Calculated formation energy, density, static permittivity and birefringence for crystals of space group P4/mmm

The rows hold 12 crystals of space group P4/mmm. Their formation energy, density, static permittivity and birefringence are calculated values, obtained with PBEsol in VASP 6.6.1.

```
crystal,formation energy (eV/atom),density (g/cm³),static relative permittivity,"birefringence, extraordinary less ordinary index"
KN3,-0.23,2.0,6,0.423
RbN3,-0.23,2.8,6,0.412
CsN3,-0.25,3.3,7,0.401
CaMgF4,-3.66,3.3,11,0.009
NaLiBr2,-1.64,3.4,38,0.000
Ba3ZrHf2O9,-3.46,7.7,49,-0.001
Ba4ZrHf2TiO12,-3.43,7.4,158,-0.002
SrCdF4,-3.05,5.3,8,-0.006
Na2BrCl,-1.74,2.8,7,-0.006
Mg3ZnO4,-2.47,4.4,13,-0.026
SrPbF4,-3.17,6.2,16,-0.027
NaTlCl2,-1.32,5.2,36,-0.076
```

Crystals with a higher static permittivity tend to have a higher density. One exception is NaLiBr2. Its static permittivity is higher than that of SrCdF4, 38 against 8. Yet its density is lower, 3.4 g/cm³ against 5.3 g/cm³. The mean static permittivity is 73 for the 3 crystals that contain oxygen, and 15 for the rest.